**Calculated lattice parameter a and band gap for crystals of space group I4/mmm**

The table below lists the lattice parameter a and band gap of 10 crystals of space group I4/mmm, all calculated with AM05 in Quantum ESPRESSO.

```
crystal	a (Å)	band gap (eV)
Y2MgO4	3.77	3.11
La2MgO4	3.89	2.44
Sc2SeO2	3.59	1.13
SrCu2S2	3.74	0.89
Bi2SeO2	3.88	0.43
BaCu2S2	3.85	0.36
Cu2PbS2	3.68	0.00
WSi2	3.20	0.00
Au	3.45	0.00
Co	2.83	0.00
```

One trend stands out: when the lattice parameter a is larger, the band gap is in most cases larger too. Not every pair follows it. Compare BaCu2S2 and Sc2SeO2: the lattice parameter a of BaCu2S2 is 3.85 Å, that of Sc2SeO2 is 3.59 Å, but for the band gap we find 0.36 eV for BaCu2S2 and 1.13 eV for Sc2SeO2, so the band gap of BaCu2S2 is smaller. Compare Y2MgO4 and SrCu2S2: their lattice parameter a is nearly the same (3.77 Å and 3.74 Å), but their band gap differs clearly (3.11 eV and 0.89 eV).